Data on films that contain potassium: mean nearest-neighbour distance and surface energy

Calculations with MACE-MPA-0+D3(BJ) in MACE gave the mean nearest-neighbour distance and surface energy listed here for 10 films that contain potassium.

| crystal | crystal structure | film | mean nearest-neighbour distance (Å) | surface energy (J/m²) |
|---|---|---|---|---|
| K3Na2Cl5(010) | Immm | 12.1 Å | 2.944 | 0.2 |
| KCl(001) | rock salt | 18.7 Å | 3.138 | 0.2 |
| K2MnF4(001) | I4/mmm | 6.6 Å | 2.328 | 0.3 |
| K2BrCl(11-20) | R-3m | 9.0 Å | 3.121 | 0.4 |
| RbKCu2O4(010) | Amm2 | 7.0 Å | 2.046 | 0.4 |
| K2HgO2(100) | I4/mmm | 7.8 Å | 2.206 | 0.6 |
| KLaC2O6(010) | Cm | 5.2 Å | 1.536 | 0.6 |
| K4IrO4(100) | I4/m | 7.8 Å | 2.261 | 0.7 |
| KLaTiO4(100) | P4/nmm | 7.6 Å | 2.097 | 1.1 |
| KLaTi2O6(100) | I-42m | 5.5 Å | 1.968 | 1.1 |

The 3 crystals that contain lanthanum have a mean surface energy of 0.9 J/m², the others one of 0.4 J/m². Across the table, the mean nearest-neighbour distance tends to be smaller in crystals whose surface energy is higher. K4IrO4(100) departs from this pattern relative to RbKCu2O4(010). Its surface energy is higher, 0.7 J/m² against 0.4 J/m², while its mean nearest-neighbour distance is larger, 2.261 Å against 2.046 Å.